Calculated maximum zone-centre phonon frequency without LO shift and elastic constant C13 of crystals of space group R-3m

Below are 10 crystals of space group R-3m with their maximum zone-centre phonon frequency without LO shift and elastic constant C13, all calculated with PET-MAD-S 1.6 using UPET 0.3.1. Calculations of this kind do not show whether all of these crystals can be made, and some exist only on paper.

```
crystal,"max. phonon at Γ, no LO shift (cm⁻¹)",C13 (GPa)
Sc3In2N5,683.2,90.82
Zr2Mo2C3N,638.0,179.37
Zr2Nb2C3N,636.6,152.03
Li4AsF,628.4,30.34
Ta2Nb2MoC5,605.4,204.90
Sr2NF,428.0,25.45
Ni3Sn2P2,403.6,75.66
NaInCl4,322.4,26.35
SnPb6Se7,158.9,38.76
K4PdPt,122.8,12.54
```

- Ta2Nb2MoC5 has the highest elastic constant C13 in the table, 204.90 GPa. K4PdPt has the lowest elastic constant C13, 12.54 GPa.
- Where the elastic constant C13 is higher, the maximum zone-centre phonon frequency without LO shift tends to be higher as well.
- The tendency does not hold for Ta2Nb2MoC5 against Sc3In2N5. With an elastic constant C13 of 204.90 GPa against 90.82 GPa, Ta2Nb2MoC5 still has a maximum zone-centre phonon frequency without LO shift of 605.4 cm⁻¹, which is lower than the 683.2 cm⁻¹ of Sc3In2N5.